Here you will find 13 crystals that contain caesium together with their Debye temperature, band gap and maximum zone-centre phonon frequency without LO shift. Every value comes from a PBEsol calculation run in Quantum ESPRESSO.

```
crystal                     elastic Debye temperature (K)  band gap (eV)  max. phonon at Γ, no LO shift (cm⁻¹)
CsAu (CsCl type)                                   104.50           0.78                                    60
CsYTe2 (R-3m)                                      179.02           1.08                                   178
Cs2SnBr4Cl2 (I4/mmm)                               123.59           1.39                                   280
Cs2HgSe (Heusler)                                  116.16           1.67                                    80
Cs2HgS (Heusler)                                   122.13           1.70                                    98
CsPbF3 (cubic perovskite)                          203.64           2.60                                   173
Cs2IBrO6 (Cm)                                      197.01           3.08                                   787
Cs2NaInCl6 (Fm-3m)                                 197.63           3.09                                   285
CsBrO3 (R3m)                                       188.80           3.87                                   778
CsI (rock salt)                                     93.06           3.91                                    62
CsCaBr3 (cubic perovskite)                         177.67           4.41                                   208
Cs2BrCl (Heusler)                                  145.12           4.83                                    95
CsKF2 (P4/mmm)                                     216.00           5.05                                   202
```

If you sort by Debye temperature, CsKF2 comes out on top with 216.00 K, while CsI sits at the bottom with 93.06 K. On the whole, maximum zone-centre phonon frequency without LO shift and Debye temperature rise together here: a higher maximum zone-centre phonon frequency without LO shift usually comes with a higher Debye temperature. One exception is Cs2SnBr4Cl2. Its maximum zone-centre phonon frequency without LO shift is higher than that of CsPbF3 (280 cm⁻¹ against 173 cm⁻¹), yet its Debye temperature is lower (123.59 K against 203.64 K). Similar maximum zone-centre phonon frequency without LO shift does not guarantee similar Debye temperature: Cs2SnBr4Cl2 has 280 cm⁻¹ and 123.59 K, while Cs2NaInCl6 has 285 cm⁻¹ and 197.63 K.